## Calculated bulk modulus, lattice parameter a and shear modulus of crystals with the cubic perovskite structure

The table below lists 7 crystals with the cubic perovskite structure with their bulk modulus, lattice parameter a and shear modulus. All values were calculated with PBE+U in SIESTA.

```
crystal,bulk modulus (GPa),a (Å),shear modulus (GPa)
CsCaF3,52.4,4.5478,27.09
CsCdF3,65.1,4.5157,29.25
CsMnF3,68.2,4.3696,33.84
CsMgF3,65.1,4.2392,38.51
PbTiO3,177.9,3.9846,96.25
SrTiO3,165.9,3.9659,111.63
MgTiO3,175.2,3.8624,88.26
```

Among these crystals, SrTiO3 has the highest shear modulus (111.63 GPa) and CsCaF3 the lowest (27.09 GPa). If you compare pairs of crystals, the one with the higher shear modulus mostly has the smaller lattice parameter a. An example that breaks the pattern: PbTiO3 (shear modulus 96.25 GPa, lattice parameter a 3.9846 Å) and MgTiO3 (shear modulus 88.26 GPa, lattice parameter a 3.8624 Å). Although the shear modulus of PbTiO3 is higher, its lattice parameter a is larger. Crystals that contain oxygen (3 of them) have a mean shear modulus of 98.71 GPa, whereas the other crystals average 32.17 GPa.